The following table holds 10 crystals that contain indium. For each of them the shear modulus and Debye temperature were calculated with CHGNet 0.3.0, and the program used was the chgnet package.

```
crystal    structure  shear modulus (GPa)  elastic Debye temperature (K)
GdIn3     Cu3Au type                    7                          105.3
In2O3           R-3c                   41                          342.9
LaIn3     Cu3Au type                    3                           75.5
InAs        wurtzite                    5                          107.8
InCuTe2        I-42d                    2                           58.1
Ga3InAs4       P-43m                    3                           87.5
AlIn3N4          R3m                   22                          265.6
InAlN2        Pmn2_1                   52                          440.7
GaIn3N4          R3m                   27                          278.6
YIn3      Cu3Au type                    5                           97.8
```

The Debye temperature is highest for InAlN2, at 440.7 K, and lowest for InCuTe2, at 58.1 K. If we compare two crystals, the one with the higher shear modulus will in most cases also have the higher Debye temperature. One exception: GdIn3 has a higher shear modulus than InAs (7 GPa against 5 GPa), while its Debye temperature is lower (105.3 K against 107.8 K). If we take the 3 crystals that contain nitrogen, their Debye temperature averages 328.3 K. For the rest of the table the average is 125.0 K.